### Computed shear modulus, elastic constant C13 and minimum optical phonon frequency for crystals of space group P-3m1 that contain tin

This table gathers shear modulus, elastic constant C13 and minimum optical phonon frequency for 10 crystals of space group P-3m1 that contain tin. All of them came from r2SCAN calculations run in the unnamed plane-wave code.

```json
[
  {"crystal": "AgAuSn2", "shear modulus (GPa)": 20.84, "C13 (GPa)": 47.41, "min. optical phonon at Γ (cm⁻¹)": 63},
  {"crystal": "ZnNiSn2", "shear modulus (GPa)": 39.79, "C13 (GPa)": 49.66, "min. optical phonon at Γ (cm⁻¹)": 117},
  {"crystal": "CuAgSn2", "shear modulus (GPa)": 29.58, "C13 (GPa)": 50.19, "min. optical phonon at Γ (cm⁻¹)": 90},
  {"crystal": "CuAuSn2", "shear modulus (GPa)": 32.14, "C13 (GPa)": 59.87, "min. optical phonon at Γ (cm⁻¹)": 81},
  {"crystal": "AgPdSn2", "shear modulus (GPa)": 22.32, "C13 (GPa)": 62.68, "min. optical phonon at Γ (cm⁻¹)": 85},
  {"crystal": "NiAgSn2", "shear modulus (GPa)": 37.15, "C13 (GPa)": 64.06, "min. optical phonon at Γ (cm⁻¹)": 96},
  {"crystal": "CuPdSn2", "shear modulus (GPa)": 34.99, "C13 (GPa)": 76.29, "min. optical phonon at Γ (cm⁻¹)": 116},
  {"crystal": "PdPtSn2", "shear modulus (GPa)": 39.49, "C13 (GPa)": 92.26, "min. optical phonon at Γ (cm⁻¹)": 90},
  {"crystal": "NiPdSn2", "shear modulus (GPa)": 43.20, "C13 (GPa)": 93.03, "min. optical phonon at Γ (cm⁻¹)": 132},
  {"crystal": "Ba3ZrSn2O9", "shear modulus (GPa)": 100.39, "C13 (GPa)": 94.69, "min. optical phonon at Γ (cm⁻¹)": 99}
]
```

No crystal in the table exceeded the minimum optical phonon frequency of NiPdSn2, which came to 132 cm⁻¹, and none fell below the 63 cm⁻¹ of AgAuSn2. Crystals with a higher minimum optical phonon frequency mostly had a higher shear modulus as well. A counterexample came from ZnNiSn2 and Ba3ZrSn2O9: with 117 cm⁻¹ the minimum optical phonon frequency of ZnNiSn2 was higher than the 99 cm⁻¹ of Ba3ZrSn2O9, but its shear modulus of 39.79 GPa was lower than 100.39 GPa. CuPdSn2 and PdPtSn2 likewise went against the trend. With 116 cm⁻¹, CuPdSn2 had a higher minimum optical phonon frequency than PdPtSn2 with 90 cm⁻¹, while the shear modulus of CuPdSn2, 34.99 GPa, was lower than that of PdPtSn2, 39.49 GPa. The 3 crystals that contain nickel had a mean minimum optical phonon frequency of 115 cm⁻¹, the rest one of 89 cm⁻¹.